# A table of formation energy and minimum direct gap for crystals that contain magnesium

We used SIESTA 5.4.2 with PBE to calculate the formation energy and minimum direct gap of 14 crystals that contain magnesium. The table shows what came out. The mean atomic mass column is simply worked out from each formula.

| crystal | formation energy (eV/atom) | mean atomic mass (u) | minimum direct gap (eV) |
|---|---|---|---|
| LaMgScO4 (I4mm) | -3.02 | 39 | 2.960 |
| Mg4Ta2O9 (P-3c1) | -2.86 | 40 | 4.224 |
| SrMgO2 (Pnma) | -2.70 | 36 | 3.489 |
| SrLi2MgP2O8 (P-3) | -2.58 | 23 | 5.580 |
| BaLi2MgP2O8 (P-3) | -2.58 | 26 | 5.627 |
| Mg2TiGeO6 (R3) | -2.53 | 27 | 3.133 |
| Li2MgPbP2O8 (P-3) | -2.24 | 31 | 4.818 |
| MgZnO2 (Ama2) | -2.03 | 30 | 1.954 |
| Mg4As2O9 (P-3c1) | -1.94 | 26 | 3.016 |
| MgCd2O3 (P3m1) | -1.53 | 50 | 0.247 |
| Mg5SeS4 (R3m) | -1.40 | 33 | 2.625 |
| MgSn2O3 (P3m1) | -1.40 | 52 | 0.804 |
| Mg4Hf2SiSnN8 (P1) | -1.15 | 45 | 2.593 |
| Mg4SiGe2SnN8 (P1) | -0.73 | 31 | 2.345 |

The largest minimum direct gap we found belongs to BaLi2MgP2O8, at 5.627 eV. The smallest belongs to MgCd2O3, at 0.247 eV. When we compare the formation energy with the minimum direct gap, we see that a higher formation energy usually comes with a smaller minimum direct gap.

Li2MgPbP2O8 and LaMgScO4 depart from this pattern. The formation energy is higher for Li2MgPbP2O8 (-2.24 eV/atom) than for LaMgScO4 (-3.02 eV/atom), yet the minimum direct gap of Li2MgPbP2O8, at 4.818 eV, is larger than the 2.960 eV found for LaMgScO4. Mg5SeS4 compared with MgZnO2 does not follow the tendency either. With -1.40 eV/atom against -2.03 eV/atom, Mg5SeS4 has the higher formation energy, yet Mg5SeS4 has a minimum direct gap of 2.625 eV, which is larger than the 1.954 eV we got for MgZnO2. BaLi2MgP2O8 and Mg2TiGeO6 have nearly the same formation energy (-2.58 eV/atom and -2.53 eV/atom), but their minimum direct gaps are clearly different (5.627 eV and 3.133 eV). For the 3 crystals in the table that contain phosphorus, the mean minimum direct gap comes to 5.342 eV. For all the others it is 2.490 eV.